This table gives the mean nearest-neighbour distance, layer spacing and energy above the bulk of 9 sheets that contain germanium. The figures were calculated, using MACE-MPA-0+D3(BJ) within MACE 0.3.16.

| crystal | form | mean nearest-neighbour distance (Å) | layer spacing (Å) | energy above the bulk (J/m²) |
|---|---|---|---|---|
| GaGeTe | 2 layers | 2.514 | 11.697 | 0.3 |
| GeSnBi4Se8 | 2 layers | 2.834 | 13.075 | 0.4 |
| Cr2SiGeTe6 | 3 layers | 2.556 | 6.718 | 0.5 |
| GeP | 2 layers | 2.358 | 6.299 | 0.6 |
| GeSnSb4Te8 | 2 layers | 2.973 | 13.718 | 0.5 |
| Ge3Sb2O9 | 2 layers | 1.792 | 4.850 | 0.7 |
| Y2GeI2 | 3 layers | 2.982 | 10.241 | 0.3 |
| NaGeI3 | 2 layers | 2.813 | 7.213 | 0.4 |
| SiGe5P6 | 2 layers | 2.335 | 6.358 | 0.6 |

The largest layer spacing in the table belongs to GeSnSb4Te8, at 13.718 Å, and the smallest to Ge3Sb2O9, at 4.850 Å. There is a tendency, rather than a strict rule, for a larger layer spacing to accompany a larger mean nearest-neighbour distance. The trend does not hold for GaGeTe and NaGeI3. Although the layer spacing of GaGeTe is larger (11.697 Å against 7.213 Å), its mean nearest-neighbour distance of 2.514 Å is smaller than the 2.813 Å of NaGeI3. Another counter-example is given by GeSnBi4Se8 and Y2GeI2. Although GeSnBi4Se8 has a larger layer spacing (13.075 Å, against 10.241 Å for Y2GeI2), its mean nearest-neighbour distance of 2.834 Å is smaller than the 2.982 Å found for Y2GeI2.